# Crystals of space group P2_1/m and their mean nearest-neighbour distances

The numbers below are calculated, not measured. They give mean nearest-neighbour distances for 8 crystals of space group P2_1/m, from PET-OMat-S runs in UPET 0.3.1. The mean atomic mass follows from the formula alone. The calculations don't give it.

| crystal | mean atomic mass (u) | mean nearest-neighbour distance (Å) |
|---|---|---|
| Ni2BC | 35.1 | 1.8187 |
| HfTi3Si4 | 54.3 | 2.5131 |
| NbMoS3 | 57.0 | 2.4365 |
| ZrHfCoP | 89.9 | 2.4801 |
| ZrHfO4 | 55.6 | 2.0661 |
| GeSn2Te2Se | 107.4 | 2.8843 |
| CoNiSiGe | 54.6 | 2.3063 |
| Sc2GaInN4 | 41.3 | 2.2199 |

Ni2BC has the smallest mean nearest-neighbour distance here, 1.8187 Å. At the other end is GeSn2Te2Se, with 2.8843 Å. There is a rough trend. A higher mean atomic mass mostly comes with a larger mean nearest-neighbour distance. The trend breaks for NbMoS3 and HfTi3Si4. Their mean atomic masses are 57.0 u and 54.3 u, their mean nearest-neighbour distances 2.4365 Å and 2.5131 Å. So NbMoS3 has the higher mean atomic mass but a smaller mean nearest-neighbour distance.